### Crystals that contain indium, calculated mean nearest-neighbour distance and Poisson's ratio

Below are mean nearest-neighbour distance and Poisson's ratio for 11 crystals that contain indium. These are calculated values, obtained with SevenNet-0 in SevenNet.

| crystal | structure | mean nearest-neighbour distance (Å) | Poisson's ratio |
|---|---|---|---|
| Y3Sc2InN6 | Cm | 2.3306 | 0.280 |
| In2AsP | P-4m2 | 2.6043 | 0.308 |
| Al3InSbAs3 | Ima2 | 2.5343 | 0.317 |
| Al3In3SbAs4P | Cm | 2.5037 | 0.320 |
| Ga3InSb2As2 | Cm | 2.5724 | 0.323 |
| In6P5N | C222 | 2.4310 | 0.325 |
| AlGaIn2S6 | Cm | 2.4060 | 0.332 |
| InCuSeS | P-4 | 2.4094 | 0.359 |
| Al2GaInO6 | Pm | 1.8793 | 0.371 |
| In8Cu5Au3 | P-3m1 | 2.6691 | 0.400 |
| In2Ni3Pd | I4mm | 2.5769 | 0.433 |

No clear link between the Poisson's ratio and the mean nearest-neighbour distance is seen here. The mean Poisson's ratio is 0.317 for crystals that contain arsenic, of which there are 4. For the rest it is 0.357.